Table of density and mean nearest-neighbour distance for crystals of space group P4/mmm that contain nitrogen

Calculations with optB88-vdW in CP2K gave the density and mean nearest-neighbour distance of 7 crystals of space group P4/mmm that contain nitrogen. The table shows the results. The mean atomic mass comes from the chemical formula, not from the calculations.

```
crystal  density (g/cm³)  mean nearest-neighbour distance (Å)  mean atomic mass (u)
LaLuN2             8.697                                2.534                 85.47
Sc2CN              3.986                                2.293                 28.98
ZrNbN2             7.678                                2.255                 53.04
Nb2CN              7.847                                2.237                 52.96
HfTiCN             9.559                                2.210                 63.09
HfWCN             14.502                                2.187                 97.09
GaAlN2             5.649                                2.091                 31.18
```

The density is highest for HfWCN, at 14.502 g/cm³. It is lowest for Sc2CN, at 3.986 g/cm³. The mean atomic mass tends to follow the density. When the density is higher, the mean atomic mass is mostly higher. An exception is Nb2CN. Its density of 7.847 g/cm³ is higher than the 7.678 g/cm³ of ZrNbN2. Its mean atomic mass of 52.96 u is lower than the 53.04 u of ZrNbN2.